The table below lists 9 crystals of space group P3m1. For each crystal it gives the elastic constant C13, elastic constant C33 and formation energy. All values were calculated with r2SCAN+rVV10 in the unnamed plane-wave code.

| crystal | C13 (GPa) | C33 (GPa) | formation energy (eV/atom) |
|---|---|---|---|
| Pb3I5Br | 10.0 | 19 | -1.04 |
| InGe2SbS5 | 25.2 | 32 | -0.41 |
| InGe2BiS5 | 24.9 | 33 | -0.44 |
| In4Se3S | 12.5 | 35 | -0.67 |
| Zr2SeS3 | 8.7 | 37 | -1.80 |
| Cd2TeSe | 33.9 | 77 | -0.60 |
| In3As2P | 36.4 | 118 | -0.35 |
| GaInP2 | 38.5 | 171 | -0.39 |
| AlGaPN | 63.6 | 280 | -0.51 |

The formation energy is highest for In3As2P. Its value is -0.35 eV/atom. The formation energy is lowest for Zr2SeS3. Its value is -1.80 eV/atom. There is a tendency in the table. Crystals with a higher elastic constant C13 generally show a higher formation energy. It holds for most crystals, but not necessarily for all. The trend has exceptions, and Cd2TeSe and InGe2BiS5 are one example. Cd2TeSe has a higher elastic constant C13 than InGe2BiS5 (33.9 GPa versus 24.9 GPa). Still, the formation energy of Cd2TeSe is lower (-0.60 eV/atom versus -0.44 eV/atom). Some crystals contain indium. There are 5 of them. On average, their formation energy is -0.45 eV/atom. For the others, the average is -0.99 eV/atom.